This table gives calculated values of the refractive index, density and effective electron mass for 10 crystals that contain potassium, obtained with PBE in VASP. The mean atomic mass is not a calculated result. It follows directly from the chemical formula.

```
crystal      structure  long-wavelength refractive index  mean atomic mass (u)  density (g/cm³)  electron mass (mₑ)
KClO3              R3m                             1.516                  24.5             2.26               1.433
K3NbO8           I-42m                             1.637                  28.2             2.93               2.478
KBrO3              R3m                             1.650                  33.4             2.99               0.863
KSrBr3          P4/mbm                             1.651                  73.3             3.05               0.390
CsKICl             R3m                             1.612                  83.6             3.08               0.392
CsRbK2I2Br2      I-4m2                             1.614                  88.8             3.08               0.380
KNbS3              R3m                             3.199                  45.6             3.14               0.431
KIO3               R3m                             1.872                  42.8             3.77               0.461
KBiO3              R-3                             2.043                  59.2             5.47               0.479
KLaHf2O6         Fm-3m                             2.206                  63.1             7.45               3.812
```

There is a general tendency for the refractive index to be higher where the density is higher. The tendency does not hold for CsKICl and KBrO3. The density of CsKICl, 3.08 g/cm³, is higher than that of KBrO3, 2.99 g/cm³, but its refractive index, 1.612, is lower than the 1.650 of KBrO3. Similar densities do not imply similar refractive indices. CsRbK2I2Br2 has a density of 3.08 g/cm³ and KNbS3 one of 3.14 g/cm³, yet their refractive indices are 1.614 and 3.199. No crystal in the table exceeds the refractive index of KNbS3, which is 3.199, and none falls below that of KClO3, which is 1.516. The refractive index increases at each step of the series KClO3 1.516, KBrO3 1.650, KIO3 1.872, in which only one element changes, moving down a group of the periodic table.